**Results for sheets that contain tin: band gap, electron affinity and ionisation energy**

The table lists the band gap, electron affinity and ionisation energy of 9 sheets that contain tin, calculated with HSE06 in VASP 6.6.1. The crystal structures come from a prior relaxation with PBEsol.

```
crystal,band gap (eV),electron affinity (eV),ionisation energy (eV)
CdSnAs2S6,1.965,4.2,6.2
GeSn3C4,2.220,2.8,5.0
ZrTiSnS6,1.593,5.3,6.9
Zr2HfSnO8,4.412,4.7,9.1
SnPb3I8,2.853,3.6,6.4
GeSnO2,3.425,2.6,6.1
CdSnP2S6,2.586,3.5,6.0
Zr2Sn2SeS7,1.030,6.0,7.1
CdSnSb2S6,1.622,4.5,6.1
```

Ranking the crystals by electron affinity and by ionisation energy gives broadly similar orders, with a larger electron affinity usually meaning a higher ionisation energy. CdSnSb2S6 departs from this tendency: its electron affinity is larger than that of SnPb3I8 (4.5 eV against 3.6 eV), yet its ionisation energy is lower (6.1 eV against 6.4 eV). The electron affinity ranges from 2.6 eV for GeSnO2 to 6.0 eV for Zr2Sn2SeS7. Averaged over the 3 crystals that contain zirconium, the electron affinity is 5.3 eV, compared with 3.5 eV for the rest.